Table of mean nearest-neighbour distance and density for crystals that contain tin

Each row of the table is one of 11 crystals that contain tin. The columns give the mean nearest-neighbour distance and density. All entries were obtained with SG4 in VASP.

| crystal | structure | mean nearest-neighbour distance (Å) | density (g/cm³) |
|---|---|---|---|
| Si2SnO6 | C222 | 1.6523 | 3.069 |
| SiSn | P-3m1 | 2.5226 | 4.570 |
| Cd2GeSnP4 | I-4 | 2.4060 | 4.779 |
| Cu2SnTe3 | Imm2 | 2.5808 | 6.247 |
| Cu2HgSnSe4 | I-42m | 2.4496 | 6.557 |
| SnTe | rock salt | 3.1236 | 6.710 |
| PtSn3Te8 | P-3m1 | 2.8361 | 7.770 |
| PtSnTe4 | P2/m | 2.7555 | 8.613 |
| In2Ni3Sn | P6/mmm | 2.5985 | 8.667 |
| Pt3SnTe8 | P-3m1 | 2.7216 | 9.513 |
| CoCuAgSn | Pmmm | 2.6359 | 9.997 |

The highest density in the table belongs to CoCuAgSn, with 9.997 g/cm³. The lowest belongs to Si2SnO6, with 3.069 g/cm³. Where the density is higher, the mean nearest-neighbour distance is mostly larger too. An exception appears with CoCuAgSn and SnTe. With 9.997 g/cm³, CoCuAgSn has the higher density, while SnTe has 6.710 g/cm³. The mean nearest-neighbour distance of CoCuAgSn, 2.6359 Å, is smaller than the 3.1236 Å of SnTe. Taken together, the 3 crystals that contain platinum average 8.632 g/cm³ in density. The remaining crystals average 6.325 g/cm³.